We calculate the formation energy and mean nearest-neighbour distance of 8 crystals of space group P2/m. We use PET-OMat-S+D3(BJ) and run the calculations in UPET. The table below shows the results. No calculation gives the mean atomic mass. We take it from the formula.

| crystal | formation energy (eV/atom) | mean atomic mass (u) | mean nearest-neighbour distance (Å) |
|---|---|---|---|
| MgCdCl4 | -1.74 | 46 | 2.54 |
| ScAgBr4 | -1.48 | 79 | 2.68 |
| ScAgI4 | -1.17 | 110 | 2.90 |
| CaY2Te2Se2 | -1.71 | 90 | 2.89 |
| Bi2Se2S | -0.41 | 122 | 2.83 |
| ScAgCl4 | -1.78 | 49 | 2.52 |
| MgGaSe2I | -0.62 | 76 | 2.62 |
| ZrHfS4 | -1.69 | 66 | 2.54 |

- Bi2Se2S has the highest formation energy in the table, at -0.41 eV/atom. ScAgCl4 has the lowest, at -1.78 eV/atom.
- The table shows a trend. The mean atomic mass is usually higher in crystals whose formation energy is higher.
- An exception is MgGaSe2I against CaY2Te2Se2: MgGaSe2I has the higher formation energy of the two (-0.62 eV/atom against -1.71 eV/atom), yet its mean atomic mass of 76 u is lower than that of CaY2Te2Se2 (90 u).